**The volume per atom and density of crystals that contain tellurium**

Calculations with PBE+D3(BJ), carried out in VASP 6.6.1, provide the volume per atom and density of the 11 crystals that contain tellurium listed in the table below.

| crystal | volume per atom (Å³) | density (g/cm³) |
|---|---|---|
| In4TeSe2S (P3m1) | 29.9 | 5.362 |
| Bi2Sb2Te3Se3 (C2/m) | 29.8 | 7.132 |
| TaSnTe4 (P2/m) | 29.2 | 7.665 |
| Sc3SbTe6 (R3m) | 29.2 | 5.810 |
| As2Te (P4/nmm) | 24.4 | 6.282 |
| ZrPtTe2Se2 (Pm) | 24.1 | 8.044 |
| ZrTiTeSe3 (Pm) | 23.5 | 5.920 |
| WMoTe3S (Cm) | 22.6 | 8.503 |
| NbW3Te4Se4 (Pm) | 22.3 | 9.110 |
| W4As3Te2Cl3 (Pm) | 21.5 | 8.505 |
| Pt2TeSeS2 (Cm) | 19.7 | 9.288 |

- Crystals with a larger volume per atom tend to have a lower density, although the relation is not strict.
- The tendency does not hold for TaSnTe4 and ZrTiTeSe3. The volume per atom is 29.2 Å³ for TaSnTe4 and 23.5 Å³ for ZrTiTeSe3, but the density of TaSnTe4, 7.665 g/cm³, is higher than the 5.920 g/cm³ of ZrTiTeSe3.
- The atoms of TaSnTe4 have a mean mass of 135 u, compared with 84 u for ZrTiTeSe3. This alone explains why TaSnTe4 is the denser of the two despite its larger volume per atom, since density is obtained by dividing the mean atomic mass by the volume per atom.